I've put the band gaps of 9 crystals that contain lead into the table below. The figures come from PBE calculations run in CP2K. These calculations start from structures relaxed earlier with rev-vdW-DF2. The mean atomic mass isn't a calculated result, of course: it follows directly from the formula.

| crystal | structure | band gap (eV) | mean atomic mass (u) |
|---|---|---|---|
| HfSnPbC | P3m1 | 0.0 | 129.1 |
| ZnWPb2O5 | P3m1 | 0.0 | 82.6 |
| GePbSe3 | R3m | 0.0 | 103.3 |
| SiSnPbC | P3m1 | 0.0 | 91.5 |
| TiPbSO2 | Pmm2 | 0.6 | 63.8 |
| NbPb2SbO6 | Pmm2 | 0.7 | 72.5 |
| VInPb2O6 | Pmm2 | 1.2 | 67.6 |
| ZrSn2Pb3O9 | P4mm | 1.6 | 72.9 |
| ZrTi2Pb3O9 | P4mm | 1.7 | 63.5 |

On the whole, crystals with a higher mean atomic mass have a smaller band gap, though not without exceptions. The trend breaks down for ZrSn2Pb3O9 and TiPbSO2. Although ZrSn2Pb3O9 has the higher mean atomic mass of the two (72.9 u and 63.8 u), its band gap is larger than that of TiPbSO2 (1.6 eV and 0.6 eV).

Band gaps calculated with PBE are usually smaller than measured ones.